Mean nearest-neighbour distance, Debye temperature and density for crystals of space group P3m1

Calculated values of mean nearest-neighbour distance, Debye temperature and density are given below for 13 crystals of space group P3m1. All calculations used PET-OMat-S and were run in UPET.

```
crystal	mean nearest-neighbour distance (Å)	elastic Debye temperature (K)	density (g/cm³)
InAu2SnSb	2.8474	70	9.865
Lu3ScOs8	2.7453	245	16.600
Ga2Cu3Ag	2.6185	220	8.364
Cd3SeS2	2.5880	207	4.859
Zr3HfMn8	2.5844	276	8.648
AlIn2As3	2.5747	268	4.845
CoCu2Ag	2.5637	314	9.223
Co2NiIr	2.4927	413	12.689
MnCoNi	2.4314	505	8.977
ZrNb5CN5	2.2227	657	7.882
TiVCN	2.1068	859	5.438
TiNbRuN3	2.0993	512	7.670
Ti2Si3C5	1.9315	752	3.440
```

Of the crystals listed, TiVCN has the highest Debye temperature (859 K) and InAu2SnSb the lowest (70 K). On the whole, crystals with a larger mean nearest-neighbour distance have a lower Debye temperature. Lu3ScOs8 and Cd3SeS2 are an exception: the mean nearest-neighbour distance of Lu3ScOs8 is larger (2.7453 Å against 2.5880 Å), but its Debye temperature of 245 K is higher than that of Cd3SeS2 (207 K). The 3 crystals that contain carbon have a mean Debye temperature of 756 K, against 303 K for the remainder. Although the mean nearest-neighbour distance of TiVCN (2.1068 Å) is close to that of TiNbRuN3 (2.0993 Å), their Debye temperatures differ markedly: 859 K against 512 K.